# Crystals of space group Cmmm that contain oxygen: calculated maximum zone-centre phonon frequency without LO shift, bulk modulus and lattice parameter a

We calculate the maximum zone-centre phonon frequency without LO shift, bulk modulus and lattice parameter a of 8 crystals of space group Cmmm that contain oxygen with MACE-MPA-0+D3(BJ) in MACE, and the table below gives the results.

```
crystal,"max. phonon at Γ, no LO shift (cm⁻¹)",bulk modulus (GPa),a (Å)
Ba2CaTi3O9,790.08,183,5.61
SiTeO4,767.02,226,6.66
Zr3GeO8,755.61,190,6.75
SiGe2PbO8,765.52,201,6.28
TaSbO4,685.13,158,7.08
GeTeO4,633.67,175,6.74
SnTeO4,606.28,175,6.97
Ba3ZrHf2O9,759.82,162,5.94
```

The maximum zone-centre phonon frequency without LO shift is highest for Ba2CaTi3O9, at 790.08 cm⁻¹, and lowest for SnTeO4, at 606.28 cm⁻¹. As a tendency, the table pairs a higher maximum zone-centre phonon frequency without LO shift with a smaller lattice parameter a.

SiTeO4 and Ba3ZrHf2O9 go against this tendency: SiTeO4 has the higher maximum zone-centre phonon frequency without LO shift (767.02 cm⁻¹ against 759.82 cm⁻¹), yet its lattice parameter a is larger, 6.66 Å against 5.94 Å. For the remaining crystals the mean maximum zone-centre phonon frequency without LO shift is 751.23 cm⁻¹, while for the 3 that contain tellurium it is 668.99 cm⁻¹.